I ran PBEsol calculations in ABINIT for 6 crystals that contain hafnium, and the table gives the volume per atom and density that came out of them. I did not calculate the mean atomic mass. It comes directly from the chemical formula.

| crystal | structure | volume per atom (Å³) | mean atomic mass (u) | density (g/cm³) |
|---|---|---|---|---|
| HfAu | P4/nmm | 18.81 | 187.7 | 16.570 |
| HfO2 | I4_1/amd | 13.76 | 70.2 | 8.468 |
| HfCo2Si2 | I4/mmm | 12.99 | 70.5 | 9.014 |
| HfSiC2 | P3m1 | 12.97 | 57.6 | 7.381 |
| HfTiO4 | I4_1md | 11.37 | 48.4 | 7.066 |
| ZrHfO4 | R-3m | 10.68 | 55.6 | 8.646 |

The largest volume per atom in the table belongs to HfAu, at 18.81 Å³, and the smallest to ZrHfO4, at 10.68 Å³. As a tendency, the mean atomic mass and the volume per atom rise together in this table. HfCo2Si2 and HfO2 go against this: with 70.5 u against 70.2 u, HfCo2Si2 has the higher mean atomic mass, while its volume per atom (12.99 Å³) is smaller than that of HfO2 (13.76 Å³).